## Results for crystals of two elements: density and bulk modulus

The values in this table were calculated, not taken from elsewhere: density and bulk modulus for 10 crystals of two elements, from EAM runs in LAMMPS.

| crystal | structure | density (g/cm³) | bulk modulus (GPa) |
|---|---|---|---|
| TiCu | CsCl type | 6.30 | 114.89 |
| Ni3Pd2 | R-3m | 10.11 | 146.64 |
| Al7Ag | Cmmm | 3.70 | 87.67 |
| TiAu | CsCl type | 11.25 | 131.95 |
| Pt5Mo | P-62m | 19.31 | 240.57 |
| Cu5Pt | P-3m1 | 11.65 | 137.80 |
| Co3Pd2 | C2/m | 10.09 | 186.42 |
| WMo | Cmme | 14.72 | 290.20 |
| NiW3 | Fm-3m | 16.78 | 237.44 |
| Ni7Pd | C2/m | 9.37 | 174.88 |

There was a general tendency for a higher density to go with a higher bulk modulus. This did not hold for TiAu compared with Ni7Pd. With a higher density of 11.25 g/cm³ against 9.37 g/cm³, TiAu still had a lower bulk modulus, 131.95 GPa against 174.88 GPa. Cu5Pt and Co3Pd2 broke the trend as well: Cu5Pt had the higher density (11.65 g/cm³ against 10.09 g/cm³), yet its bulk modulus was lower than that of Co3Pd2 (137.80 GPa against 186.42 GPa). WMo had the highest bulk modulus in the table (290.20 GPa), and Al7Ag had the lowest bulk modulus (87.67 GPa).